## Films with (110) faces and their ionisation energy, electron affinity and surface energy

We calculated the ionisation energy, electron affinity and surface energy of 10 films with (110) faces with r2SCAN, using the unnamed plane-wave code. The results are given in the table.

| crystal | crystal structure | film | ionisation energy (eV) | electron affinity (eV) | surface energy (J/m²) |
|---|---|---|---|---|---|
| AlN(110) | zinc blende | 9.3 Å | 5.83 | 2.7 | 2.5 |
| ZnO(110) | P4_2/mnm | 13.7 Å | 6.06 | 4.6 | 1.1 |
| ScInN2(110) | P4/mmm | 11.4 Å | 3.86 | 3.5 | 1.1 |
| YSc3InN5(110) | I4mm | 4.6 Å | 3.35 | 2.1 | 1.1 |
| In2Ge2O7(110) | C2/m | 5.2 Å | 7.76 | 5.4 | 1.0 |
| LuVO4(110) | I4_1/amd | 7.5 Å | 7.87 | 4.9 | 1.0 |
| LaH3(110) | Fm-3m | 9.7 Å | 2.54 | 1.5 | 0.8 |
| K2NaAlF6(110) | Fm-3m | 8.6 Å | 7.90 | 1.6 | 0.6 |
| AlAgSe2(110) | I-42d | 4.3 Å | 6.42 | 3.4 | 0.4 |
| MgZnTe2(110) | I-42d | 20.0 Å | 5.75 | 3.2 | 0.3 |

The surface energy and the ionisation energy show no clear relation in this table. At 2.5 J/m², the surface energy of AlN(110) is the highest in the set. The surface energy of MgZnTe2(110) is the lowest, at 0.3 J/m². The 3 crystals that contain nitrogen have a mean surface energy of 1.6 J/m². The others have a mean of 0.7 J/m².